Point defects in crystals that contain zinc: calculated maximum shift of a host atom, defect formation energy and outward shift of the neighbours

We calculated the maximum shift of a host atom, defect formation energy and outward shift of the neighbours of 9 point defects in crystals that contain zinc with PBEsol in GPAW 26.7.0, and the table collects the results.

| crystal | crystal structure | defect | max. shift of a host atom (Å) | defect formation energy (eV) | mean outward shift of neighbours (Å) |
|---|---|---|---|---|---|
| ZnS | I-4m2 | Zn vacancy, −1% biaxial strain in the (001) plane, cell of 31 atoms | 0.10 | 2.383 | −0.103 |
| KZn4As3 | P4/mmm | Zn-on-As antisite (8-fold site), cell of 32 atoms | 0.14 | 0.792 | −0.126 |
| ScZn | CsCl type | Zn-on-Sc antisite, cell of 32 atoms | 0.07 | 1.520 | −0.050 |
| ZnPd | P4/mmm | Zn-on-Pd antisite, cell of 32 atoms | 0.08 | 0.168 | −0.004 |
| ZnGeP2 | P-4m2 | Ge vacancy, cell of 31 atoms | 0.28 | 3.919 | −0.257 |
| MgZn2S3 | I-4m2 | Zn-on-Mg antisite, cell of 30 atoms | 0.09 | 1.152 | −0.090 |
| CdZnS2 | P3m1 | Zn vacancy (site 2 of 2), cell of 31 atoms | 0.07 | 4.024 | 0.015 |
| Zn2CdHgS4 | P3m1 | Cd-on-Hg antisite, cell of 32 atoms | 0.04 | −0.883 | −0.024 |
| MgZn2 | cubic Laves | Mg vacancy, cell of 23 atoms | 0.15 | 1.133 | −0.028 |

The maximum shift of a host atom and the outward shift of the neighbours tend to move in opposite directions: a larger maximum shift of a host atom usually means a smaller outward shift of the neighbours. The tendency does not hold for the Mg vacancy in MgZn2 and the Zn vacancy in ZnS. Although the Mg vacancy in MgZn2 has the larger maximum shift of a host atom, 0.15 Å compared with 0.10 Å, its outward shift of the neighbours of −0.028 Å is larger than the −0.103 Å of the Zn vacancy in ZnS. Of all entries, the Zn vacancy in CdZnS2 has the largest outward shift of the neighbours (0.015 Å) and the Ge vacancy in ZnGeP2 has the smallest (−0.257 Å). Each defect energy is for a neutral defect, with the pure elements as the source and sink of atoms.